**The effective hole mass and effective electron mass of crystals that contain gallium**

For this exercise, the effective hole mass and effective electron mass of 8 crystals that contain gallium were calculated with LDA, using VASP, and collected in the table below. We took the crystal structures as previously relaxed with r2SCAN+D3(BJ). The column for mean atomic mass did not come from the calculations. It was worked out from the formula.

| crystal | structure | hole mass (mₑ) | electron mass (mₑ) | mean atomic mass (u) |
|---|---|---|---|---|
| Al2GaB3N6 | P-6m2 | 0.5 | 0.78 | 20.01 |
| AlGa2BN4 | Pmm2 | 1.5 | 0.31 | 29.16 |
| Al5Ga3Te3Se3S2 | Pm | 0.3 | 0.47 | 64.24 |
| Ga8Se5S3 | Cm | 0.3 | 0.14 | 65.55 |
| GaSe | P6_3mc | 0.2 | 0.10 | 74.35 |
| Ga8Te3Se3S2 | Pm | 0.3 | 0.12 | 77.60 |
| Al4Ga2In2Te3Se5 | Pm | 0.3 | 0.16 | 78.42 |
| GaIn2Se3 | P1 | 0.1 | 0.07 | 89.38 |

In this set, the effective hole mass ranged from 0.1 mₑ for GaIn2Se3 to 1.5 mₑ for AlGa2BN4. Crystals with a larger effective electron mass mostly had a larger effective hole mass as well, though the tendency was not strict. For Al2GaB3N6 compared with AlGa2BN4, the tendency was reversed. The effective electron mass was 0.78 mₑ against 0.31 mₑ, while the effective hole mass was 0.5 mₑ against 1.5 mₑ, so Al2GaB3N6 had the larger effective electron mass and still the smaller effective hole mass. For the 4 entries that contain aluminium, the mean effective hole mass came to 0.7 mₑ, whereas the other entries gave 0.2 mₑ.